The table lists mean nearest-neighbour distance, density and minimum direct gap for 11 crystals of space group P-6m2, all computed with LDA in Quantum ESPRESSO.

```
crystal    mean nearest-neighbour distance (Å)  density (g/cm³)  minimum direct gap (eV)
WMoTe4                                   2.705             9.05                     0.98
WMoSe4                                   2.507             8.50                     1.40
WMo3Se8                                  2.505             7.88                     1.43
WMoS4                                    2.384             6.64                     1.61
InAlN2                                   2.034             5.76                     1.56
GaBAsN                                   1.883             4.56                     0.74
Sc2AlGaO6                                1.921             4.53                     3.54
GeSiC2                                   1.810             3.62                     1.58
Al2CO                                    1.978             3.32                     1.84
BN                                       1.438             2.39                     4.31
AlB3N4                                   1.552             2.30                     2.33
```

A higher density usually goes with a larger mean nearest-neighbour distance. GaBAsN breaks the pattern relative to Al2CO, with a higher density (4.56 g/cm³ vs 3.32 g/cm³) but a smaller mean nearest-neighbour distance (1.883 Å vs 1.978 Å).